Below: effective hole mass, formation energy and effective electron mass for 9 crystals of three elements, as calculated with r2SCAN in VASP.

| crystal | structure | hole mass (mₑ) | formation energy (eV/atom) | electron mass (mₑ) |
|---|---|---|---|---|
| Hf3GeO8 | Pmmm | 1.997 | −3.31 | 0.37 |
| Sr3Nb2O8 | R-3m | 2.236 | −3.19 | 0.45 |
| PbTiO3 | I4/m | 1.106 | −2.58 | 1.10 |
| CaY2Se4 | spinel | 0.754 | −2.19 | 0.51 |
| TiIrSb | half-Heusler | 0.544 | −0.96 | 0.65 |
| AlGa3S6 | R3 | 0.599 | −0.78 | 0.14 |
| TlCu2Br3 | Cmcm | 1.341 | −0.66 | 0.55 |
| B4PN3 | Pm | 0.299 | −0.64 | 0.43 |
| Si4GeSn | C222_1 | 0.167 | 0.09 | 0.27 |

The formation energy was highest for Si4GeSn (0.09 eV/atom) and lowest for Hf3GeO8 (−3.31 eV/atom). A larger effective hole mass tended to go with a lower formation energy in this table. Against this tendency, the formation energy of TlCu2Br3 (−0.66 eV/atom) was higher than that of CaY2Se4 (−2.19 eV/atom), even though TlCu2Br3 had the larger effective hole mass (1.341 mₑ against 0.754 mₑ). Mean formation energy: −3.03 eV/atom for the 3 crystals that contain oxygen, −0.86 eV/atom for the others.